Table of density of states near the Fermi level and density for crystals of two elements

The density of states near the Fermi level and density given here for 8 crystals of two elements were calculated, with r2SCAN+D3(BJ)+SOC as the method and the unnamed code as the code. Keep in mind that the mean atomic mass comes from the formula alone, not from the calculations.

| crystal | structure | mean atomic mass (u) | DOS within 0.2 eV of the Fermi level (states/eV per atom) | density (g/cm³) |
|---|---|---|---|---|
| Al7Ir | Cmmm | 47.6 | 0.3 | 5.3 |
| Nb3B2 | P4/mbm | 60.1 | 0.3 | 8.0 |
| Ti3Sn | Pmmn | 65.6 | 1.0 | 6.2 |
| Mo2C | Pnnm | 68.0 | 0.5 | 9.2 |
| PtSi2 | Pnnm | 83.8 | 0.3 | 8.8 |
| TaV2 | cubic Laves | 94.3 | 1.3 | 10.7 |
| Ta3B2 | P4/mbm | 112.9 | 0.2 | 15.1 |
| Ta2C | Pnnm | 124.6 | 0.2 | 15.2 |

As a rule, the density tends to be higher where the mean atomic mass is higher. An example that does not fit is Ti3Sn, whose mean atomic mass (65.6 u) is higher than that of Nb3B2 (60.1 u), although its density (6.2 g/cm³) is lower than that of Nb3B2 (8.0 g/cm³). The lower density of Ti3Sn comes from the room its atoms take up. The volume per atom is 17.5 Å³ for Ti3Sn and 12.5 Å³ for Nb3B2, and this outweighs the heavier atoms of Ti3Sn, because density is mean atomic mass divided by volume per atom. At the top of the range in density sits Ta2C with 15.2 g/cm³, and at the bottom Al7Ir with 5.3 g/cm³.